Net spin moment per atom and volume per atom for crystals of space group Fm-3m that contain carbon

This table collects 19 crystals of space group Fm-3m that contain carbon together with their net spin moment per atom and volume per atom. The values come from calculations with PBE, run in VASP. The mean atomic mass in the table is not a result of the calculations. It follows directly from the chemical formula.

```
crystal	mean atomic mass (u)	net moment per atom (μB)	volume per atom (Å³)
Cs2LiMnC6N6	30.2	0.12	19.3
La6V23C	67.2	0.00	17.1
La6Mn23C	70.3	1.12	15.3
K2Fe21C6	45.6	1.50	10.7
In3Fe20C6	52.9	1.34	10.6
Cr21Ga2C6	44.9	0.04	10.3
Cr22WC6	48.3	0.00	10.2
Cr22MoC6	45.2	0.00	10.2
InFe22C6	48.8	1.55	10.1
Cr21Fe2C6	44.0	0.00	10.1
Mn20Mo3C6	50.3	0.53	10.0
Mn21As2C6	47.4	0.66	9.8
Fe12Ni11C6	47.9	0.89	9.7
Co20W2MoC6	59.1	0.35	9.6
Fe8Ni15C6	48.2	0.65	9.6
V2Ni21C6	48.5	0.00	9.5
Co21Mo2C6	51.8	0.59	9.5
Be3Fe20C6	41.9	1.22	9.5
Al3Co20C6	45.9	0.53	9.5
```

If you compare the net spin moment per atom with the mean atomic mass, no clear pattern shows up in this table. Averaged over the 4 crystals that contain chromium, the net spin moment per atom is 0.01 μB. Over all the others, it is 0.74 μB.